Listed here are the volume per atom, density and maximum zone-centre phonon frequency without LO shift of 10 crystals of space group I4/mmm. Each value was computed with PET-MAD-S 1.6 in UPET.

```
crystal     volume per atom (Å³)  density (g/cm³)  max. phonon at Γ, no LO shift (cm⁻¹)
Ta4CN2                     12.02           15.079                                   594
Hf2NbMo2C5                 11.29           10.324                                   648
ZnCd2N2                    14.40            7.338                                   670
Ba3SnO4                    20.12            6.135                                   519
Ti2VCN2                     9.42            5.485                                   685
KNi2Se2                    20.04            5.211                                   219
Ta2S5                      33.79            3.666                                   523
SrCa2F6                    14.39            3.613                                   405
K2Na3Br5                   30.44            2.983                                   198
Li2BC2                      9.96            1.625                                  1569
```

- At 1569 cm⁻¹, the maximum zone-centre phonon frequency without LO shift of Li2BC2 is the highest here. The maximum zone-centre phonon frequency without LO shift of K2Na3Br5, 198 cm⁻¹, is the lowest.
- Where the volume per atom is larger, the maximum zone-centre phonon frequency without LO shift is mostly lower.
- This does not hold for Ta2S5 and KNi2Se2. Ta2S5 has the larger volume per atom of the two, 33.79 Å³ against 20.04 Å³. Its maximum zone-centre phonon frequency without LO shift of 523 cm⁻¹ is higher than the 219 cm⁻¹ of KNi2Se2.
- The mean maximum zone-centre phonon frequency without LO shift is 874 cm⁻¹ for the 4 crystals that contain carbon and 422 cm⁻¹ for the rest.